Table of band gap, effective hole mass and effective electron mass for crystals that contain nitrogen

The table lists the band gap, effective hole mass and effective electron mass of 10 crystals that contain nitrogen. I calculated all values with GLLB-SC in GPAW. Before these calculations, I relaxed the crystal structures with PBE.

| crystal | structure | band gap (eV) | hole mass (mₑ) | electron mass (mₑ) |
|---|---|---|---|---|
| BN | wurtzite | 7.76 | 0.72 | 0.430 |
| ScGa2BN4 | Pm | 3.57 | 0.51 | 0.271 |
| Hf3N4 | Fd-3m | 2.50 | 0.87 | 0.367 |
| Zr3SiGe2N8 | C2 | 3.25 | 1.04 | 0.549 |
| GaAlN2 | P-6m2 | 2.85 | 0.60 | 0.221 |
| Ga3InN4 | Pc | 1.89 | 0.43 | 0.136 |
| Sc2InN3 | P-3m1 | 1.94 | 0.51 | 0.478 |
| Sc2GaN3 | C2/m | 2.43 | 0.66 | 0.448 |
| MgZnGeSnN4 | P1 | 2.36 | 0.52 | 0.186 |
| Ga5InN6 | Cm | 2.08 | 0.50 | 0.149 |

The effective electron mass and the effective hole mass tend to move together in this set: crystals with a larger effective electron mass usually have a larger effective hole mass. The tendency does not hold for Sc2InN3 and Hf3N4. With 0.478 mₑ against 0.367 mₑ, Sc2InN3 has the larger effective electron mass, but its effective hole mass, 0.51 mₑ, is smaller than that of Hf3N4, 0.87 mₑ. The largest effective electron mass in the table belongs to Zr3SiGe2N8 (0.549 mₑ), the smallest to Ga3InN4 (0.136 mₑ). The 5 crystals that contain gallium have a mean effective electron mass of 0.245 mₑ, the others a mean of 0.402 mₑ.